Here we report the minimum direct gap and lattice parameter c for 9 crystals of space group R3 that contain oxygen, all calculated with vdW-DF-cx using SIESTA.

| crystal | minimum direct gap (eV) | c (Å) |
|---|---|---|
| Li2ZrWO6 | 3.14 | 13.879 |
| Li2HfWO6 | 3.11 | 13.809 |
| NaLiTaNbO6 | 3.06 | 13.770 |
| Sc2GaInO6 | 3.04 | 14.177 |
| Li2TaSbO6 | 2.97 | 13.744 |
| Li2TiWO6 | 2.88 | 13.519 |
| Li2WSnO6 | 2.69 | 13.730 |
| MgCdGeSnO6 | 1.27 | 13.870 |
| GaIn3O6 | 1.27 | 14.253 |

Knowing the lattice parameter c of a crystal here tells little about its minimum direct gap.